### Sheets that contain arsenic: calculated energy above the bulk and density of states near the Fermi level

The table below lists energy above the bulk and density of states near the Fermi level for 16 sheets that contain arsenic. All values were calculated with PBE+D3(BJ) in GPAW.

```
crystal              form  energy above the bulk (J/m²)  DOS within 0.2 eV of the Fermi level (states/eV per atom)
IrAsI            3 layers                          0.83                                                        0.6
RhAsI            2 layers                          0.83                                                        0.6
VAsBr            3 layers                          0.70                                                        0.8
Fe2AsI           2 layers                          0.69                                                        0.6
WAsBr            2 layers                          0.68                                                        0.4
WMoAs2I2         2 layers                          0.60                                                        0.4
NbVAs2Br2        2 layers                          0.58                                                        0.7
AuBiAsCl         3 layers                          0.57                                                        0.6
AlCuAsI          4 layers                          0.56                                                        0.4
TaAsCl           3 layers                          0.55                                                        0.5
TaPtAs2Br2       2 layers                          0.49                                                        0.5
AuBiAsBr         3 layers                          0.47                                                        0.2
ZrVAs2Cl2        2 layers                          0.47                                                        0.5
Al2SbAs          2 layers                          0.45                                                        0.1
Sc2Bi2As3I3  single layer                          0.44                                                        0.1
InAsS4       single layer                          0.38                                                        0.4
```

The density of states near the Fermi level and the energy above the bulk broadly rise together: where the density of states near the Fermi level is higher, the energy above the bulk is mostly higher. For TaAsCl and WAsBr the pattern is reversed: TaAsCl leads in density of states near the Fermi level (0.5 states/eV per atom against 0.4 states/eV per atom), yet its energy above the bulk is lower (0.55 J/m² against 0.68 J/m²).